### Crystals that contain chlorine: effective electron mass and minimum direct gap

Below are the effective electron mass and minimum direct gap of 9 crystals that contain chlorine. They were calculated with CP2K, using PBE. These calculations started from structures that had already been relaxed with PBE+D3(BJ).

```
crystal,structure,electron mass (mₑ),minimum direct gap (eV)
YTaBr2Cl6,P1,2.17,1.7
ScVCl8,P2,2.70,0.6
TaSbCl8,Cmmm,0.54,1.2
Hf2BrN2Cl,R3m,0.96,2.5
NbBr2Cl2,Cm,1.62,0.9
ScTaCl8,P2,2.74,2.1
Nb2BiSbCl16,C2,2.25,1.6
LaVAs2Cl2,Pm,0.54,0.6
HfCdCl6,R3,1.42,3.7
```

No clear relation between minimum direct gap and effective electron mass was seen in this table.